### Computed lattice parameter a, elastic constant C12 and shear modulus across crystals of space group Fm-3m that contain oxygen

The table lists the lattice parameter a, elastic constant C12 and shear modulus of 8 crystals of space group Fm-3m that contain oxygen, calculated with PBEsol in VASP 6.6.1.

```
crystal     a (Å)  C12 (GPa)  shear modulus (GPa)
Ba2CaTeO6  8.3967       59.8                 70.2
Ba2ZrTiO6  8.1460       97.9                105.4
Ba2NiMoO6  8.0088      107.9                 74.8
BaTi2PbO6  7.9067      119.4                107.5
BaTi2SnO6  7.8884      120.0                105.0
Ba2TiMnO6  7.8356      114.6                116.3
BaGe2PbO6  7.7505      118.4                114.0
CaGe2PbO6  7.5887      124.4                118.8
```

The largest lattice parameter a belongs to Ba2CaTeO6 and the smallest lattice parameter a to CaGe2PbO6. Where the shear modulus is higher, the lattice parameter a is mostly smaller. For Ba2ZrTiO6 and Ba2NiMoO6 the order is different: Ba2ZrTiO6 has the higher shear modulus (105.4 GPa versus 74.8 GPa), while its lattice parameter a (8.1460 Å) is larger than that of Ba2NiMoO6 (8.0088 Å). Of the entries, 3 contain lead. Their mean lattice parameter a is 7.7486 Å, compared with 8.0551 Å for the others.